### Results for films that contain iron: density of states near the Fermi level and maximum atomic spin moment

The following table holds results for 14 films that contain iron, namely their density of states near the Fermi level and maximum atomic spin moment. These were computed with r2SCAN in VASP. The calculations start from structures that were relaxed earlier with PBEsol.

| crystal | crystal structure | film | DOS within 0.2 eV of the Fermi level (states/eV per atom) | max. spin moment of an atom (μB) |
|---|---|---|---|---|
| Mn2Fe5Si7(110) | – | 14 Å, Mn at the surface | 0.204 | 2.66 |
| MnFe2(001) | I4/mmm | 10.6 Å | 0.842 | 2.93 |
| AlFe3(110) | Fm-3m | 4.0 Å | 0.786 | 2.70 |
| FeCo8(100) | I4/mmm | 3.7 Å | 0.986 | 2.76 |
| Mn3Fe4(0001) | R-3m | 11.2 Å | 0.871 | 3.09 |
| FeBi2(101) | I4/mcm | 8.7 Å | 0.720 | 2.88 |
| Fe3Ni(111) | Cu3Au type | 4.0 Å | 0.881 | 2.97 |
| Fe2As(001) | P4/nmm | 11.6 Å | 0.645 | 2.75 |
| Mn2Fe2Co(100) | C2/m | 11.5 Å | 0.818 | 3.67 |
| AlFe2B2(100) | Cmmm | 7.2 Å | 0.494 | 1.97 |
| FePt3(111) | Cu3Au type | 6.7 Å | 0.827 | 3.51 |
| Fe2BiAs3(100) | – | 10 Å, Bi at the surface | 0.570 | 2.36 |
| FeB(001) | Cmcm | 4.4 Å | 0.667 | 2.11 |
| FeNi2Pt(110) | Pmmm | 4.2 Å | 0.757 | 3.27 |

The maximum atomic spin moment ranges from 1.97 μB for AlFe2B2(100) to 3.67 μB for Mn2Fe2Co(100). In this table, a larger maximum atomic spin moment mostly goes along with a higher density of states near the Fermi level. This does not hold for Mn2Fe2Co(100) and FeCo8(100). Although Mn2Fe2Co(100) has the larger maximum atomic spin moment of the two (3.67 μB against 2.76 μB), its density of states near the Fermi level is lower, at 0.818 states/eV per atom against 0.986 states/eV per atom.